## Table of crystals that contain copper with their computed product of resistivity and mean free path, Drude plasma energy and volume per atom

Let's start with the table. It holds the product of resistivity and mean free path, Drude plasma energy and volume per atom of 7 crystals that contain copper, all computed with PBE in VASP.

| crystal | resistivity × mean free path (×10⁻¹⁶ Ω m²) | Drude plasma energy (eV) | volume per atom (Å³) |
|---|---|---|---|
| Al2Cu (I4/mcm) | 7.4 | 8.9 | 14.93 |
| Al2CuAg (Cm) | 8.3 | 8.2 | 15.40 |
| Cu2PdSn (P-6m2) | 8.8 | 7.0 | 17.40 |
| NiCu2Ag (P4/mmm) | 9.3 | 5.7 | 13.12 |
| AlCoCuIr (F-43m) | 8.8 | 4.8 | 12.70 |
| TaCu2Ru (P4/mmm) | 11.1 | 4.4 | 13.97 |
| CoCu2Ru (Heusler) | 8.9 | 4.3 | 12.46 |

Roughly speaking, the crystals that have the higher Drude plasma energy are also the ones with the larger volume per atom, though there are exceptions. Al2Cu and Cu2PdSn go against the trend. Al2Cu has the higher Drude plasma energy of the two (8.9 eV versus 7.0 eV), but its volume per atom of 14.93 Å³ is smaller than the 17.40 Å³ we get for Cu2PdSn. The volume per atom is largest for Cu2PdSn (17.40 Å³) and smallest for CoCu2Ru (12.46 Å³).